# Copper-doped crystals and their distance to the site's neighbours, maximum gap near the Fermi level, change in volume per atom and substitution energy

We calculated the distance to the site's neighbours, maximum gap near the Fermi level, change in volume per atom and substitution energy of 13 copper-doped crystals. The method was PBEsol. The calculations ran in the unnamed plane-wave code.

| crystal | crystal structure | defect | mean distance to neighbours (Å) | max. gap near the Fermi level (eV) | change in volume (%) | substitution energy (eV) |
|---|---|---|---|---|---|---|
| BN | wurtzite | Cu-doped, cell of 48 atoms | 1.8199 | 4.4 | 3.071 | 8.164 |
| GeO2 | Pbcn | Cu-doped, cell of 24 atoms | 1.9353 | 1.5 | 0.425 | 5.423 |
| AlAgO2 | P6_3/mmc | Cu-doped, cell of 32 atoms | 1.9365 | 1.4 | −1.215 | −0.194 |
| ZnGeN2 | Pna2_1 | Cu-doped, cell of 32 atoms | 2.0211 | 1.3 | −0.211 | 2.286 |
| TiZnO3 | R3c | Cu-doped, cell of 40 atoms | 2.0881 | 1.6 | −0.076 | 2.256 |
| MnNiF4 | Cmmm | Cu-doped, cell of 24 atoms | 2.0891 | 0.6 | 0.017 | 0.265 |
| Mg3ZnO4 | Pm-3m | Cu-doped, cell of 32 atoms | 2.1332 | 1.5 | 0.087 | 5.109 |
| BeCdGe2P4 | I-4 | Cu-doped, cell of 40 atoms | 2.2443 | 0.8 | −1.917 | 0.207 |
| Zn3HgS4 | P-4m2 | Cu-doped, +1.2% biaxial strain in the (001) plane, cell of 32 atoms | 2.2786 | 1.1 | −2.016 | 0.329 |
| MgGeP2 | I-42d | Cu-doped, cell of 40 atoms | 2.3020 | 1.0 | −1.748 | 1.488 |
| MgGeAs2 | I-42d | Cu-doped, cell of 40 atoms | 2.3330 | 0.6 | −0.639 | 1.971 |
| MgCd2Se3 | Cmc2_1 | Cu-doped, cell of 24 atoms | 2.4009 | 0.8 | −2.261 | 2.853 |
| Zn5HgTe5Se | P3m1 | Cu-doped, cell of 36 atoms | 2.5052 | 0.3 | −1.151 | 1.032 |

- The change in volume per atom ranges from −2.261 % for Cu-doped MgCd2Se3 to 3.071 % for Cu-doped BN.
- The distance to the site's neighbours and the change in volume per atom tend to move in opposite directions. There may be exceptions.
- Not every pair follows the trend. For Cu-doped Mg3ZnO4, the distance to the site's neighbours is 2.1332 Å and the change in volume per atom is 0.087 %. For Cu-doped AlAgO2, they are 1.9365 Å and −1.215 %. So Cu-doped Mg3ZnO4 has the larger distance to the site's neighbours but the larger change in volume per atom.

Defects are treated as neutral. The reference for exchanged atoms is the pure elements.